Calculated data: density and volume per atom of 10 crystals that contain cadmium. Method: CHGNet 0.3.0. Program: the chgnet package. Mean atomic mass does not depend on the calculations. The formula fixes it.

| crystal | structure | density (g/cm³) | volume per atom (Å³) | mean atomic mass (u) |
|---|---|---|---|---|
| CdTe | zinc blende | 5.5 | 36.5 | 120.00 |
| Cd3Se2S | P-3m1 | 6.3 | 23.1 | 87.87 |
| BaSrCdO3 | Imm2 | 5.9 | 18.2 | 64.23 |
| MgCd3S4 | Cmmm | 5.0 | 20.3 | 61.22 |
| MgCdCo4O8 | F-43m | 5.7 | 10.5 | 35.75 |
| CdS | wurtzite | 4.6 | 26.2 | 72.23 |
| Cd4Se3S | P-43m | 5.1 | 29.0 | 89.83 |
| MgCdF4 | P4/mmm | 4.8 | 12.2 | 35.45 |
| Mg3CdO4 | Pm-3m | 4.7 | 11.0 | 31.17 |
| MnCdTe2 | Pmmm | 6.5 | 27.1 | 105.64 |

CdTe has the largest volume per atom in the table, 36.5 Å³. MgCdCo4O8 has the smallest volume per atom, 10.5 Å³. The volume per atom follows the mean atomic mass in most cases. A higher mean atomic mass tends to mean a larger volume per atom. Cd3Se2S goes against this: its mean atomic mass is higher than that of CdS (87.87 u against 72.23 u), yet its volume per atom is smaller (23.1 Å³ against 26.2 Å³). The mean volume per atom is 13.5 Å³ over the 4 crystals that contain magnesium. Over the others it is 26.7 Å³.